**A table of ionisation energy, surface energy and minimum direct gap for films with (100) faces**

This table gives calculated ionisation energy, surface energy and minimum direct gap for 11 films with (100) faces. The calculations used PBEsol and were run in the unnamed code.

```
crystal         crystal structure    film  ionisation energy (eV)  surface energy (J/m²)  minimum direct gap (eV)
K5Ba2Sb3(100)              I4/mmm  11.6 Å                    2.55                  0.316                    0.420
CuBiS2(100)                  Pnma  12.3 Å                    4.54                  0.417                    0.584
Si5Ge4C(100)                 Imm2   3.7 Å                    5.07                  0.918                    0.989
MgZn2Te3(100)                Imm2  10.9 Å                    5.37                  0.333                    1.956
Li3PS4(100)                 I-42m  11.1 Å                    5.72                  0.491                    2.264
Ga2O3(100)                   Pbcn  11.0 Å                    6.61                  1.240                    2.307
ThSO(100)                  P4/nmm   5.9 Å                    5.35                  1.239                    2.390
ZrO2(100)                P4_2/nmc   5.4 Å                    4.76                  1.764                    2.588
SrCaTi2O6(100)              I-42m  10.8 Å                    6.32                  1.012                    2.644
YNbO4(100)                   P2_1  15.3 Å                    6.83                  1.046                    2.668
CaLi2SiO4(100)              I-42m   7.5 Å                    6.94                  1.106                    3.735
```

By surface energy, ZrO2(100) comes out on top with 1.764 J/m² and K5Ba2Sb3(100) at the bottom with 0.316 J/m². On the whole, the surface energy and the minimum direct gap rise together, though not in every case. Compare Ga2O3(100) and SrCaTi2O6(100). The surface energy is 1.240 J/m² for Ga2O3(100) and 1.012 J/m² for SrCaTi2O6(100), so Ga2O3(100) has the higher surface energy. Still, its minimum direct gap of 2.307 eV is smaller than the 2.644 eV of SrCaTi2O6(100). Here is a further case. CaLi2SiO4(100) has a surface energy of 1.106 J/m² and a minimum direct gap of 3.735 eV. ZrO2(100) has a higher surface energy of 1.764 J/m², yet its minimum direct gap is smaller, at 2.588 eV. In the table, 6 crystals contain oxygen. Their mean surface energy is 1.235 J/m², compared with 0.495 J/m² for the rest.